Computed work function and density of states near the Fermi level for films that contain gold

The table lists the work function and density of states near the Fermi level of 6 films that contain gold, calculated with WC in GPAW. Geometries were taken from a prior relaxation with PBE.

| crystal | crystal structure | film | work function (eV) | DOS within 0.2 eV of the Fermi level (states/eV per atom) |
|---|---|---|---|---|
| InAu2Pd6Sb3(100) | – | 8 Å, Au at the surface | 5.04 | 0.6 |
| In2AuSn2(001) | C2/m | 12.7 Å | 4.06 | 0.5 |
| AuPdSn8(010) | C222 | 17.6 Å | 4.11 | 0.5 |
| Au5Pt(100) | C2/m | 21.2 Å | 5.32 | 0.4 |
| Li2Ag3Au(10-10) | – | 8 Å, Au at the surface | 4.61 | 0.3 |
| ZnAu(110) | CsCl type | 11.2 Å | 4.95 | 0.2 |

Work function and density of states near the Fermi level show no consistent trend with respect to each other here. Au5Pt(100) marks the upper end of the work function range with 5.32 eV, and In2AuSn2(001) the lower end with 4.06 eV.